# Crystals of space group P4/mbm: calculated density and volume per atom

The following table reports calculated values of the density and volume per atom for 12 crystals of space group P4/mbm, obtained at the PET-OMat-S level in UPET 0.3.1. Only the mean atomic mass is independent of the calculations, being determined by the formula alone.

| crystal | density (g/cm³) | mean atomic mass (u) | volume per atom (Å³) |
|---|---|---|---|
| KBaI3 | 3.28 | 111.4 | 56.412 |
| NaScI2N2 | 3.23 | 58.3 | 29.948 |
| La2MgGe2 | 5.67 | 89.5 | 26.188 |
| Ti2In5 | 7.20 | 95.7 | 22.060 |
| Lu2Pd2Sn | 10.73 | 136.3 | 21.090 |
| Sc2Al2Sn | 4.19 | 52.5 | 20.837 |
| Lu2Pd2Si | 10.01 | 118.2 | 19.607 |
| Hf3Ge2 | 11.92 | 136.1 | 18.961 |
| Hf3Si2 | 10.85 | 118.3 | 18.102 |
| Sc2Ni2Sn | 6.34 | 65.2 | 17.076 |
| Hf3C2 | 13.62 | 111.9 | 13.645 |
| CeB2C2 | 5.69 | 37.2 | 10.837 |

The data suggest that the mean atomic mass is generally higher in crystals whose density is higher. One departure from the trend concerns Sc2Ni2Sn and KBaI3. Although the density of Sc2Ni2Sn is higher, at 6.34 g/cm³ compared with 3.28 g/cm³, its mean atomic mass is lower, 65.2 u against 111.4 u. Since density is the mean atomic mass divided by the volume per atom, the lower density of KBaI3 relative to Sc2Ni2Sn despite its heavier atoms is accounted for by their larger volume per atom, 56.412 Å³ against 17.076 Å³.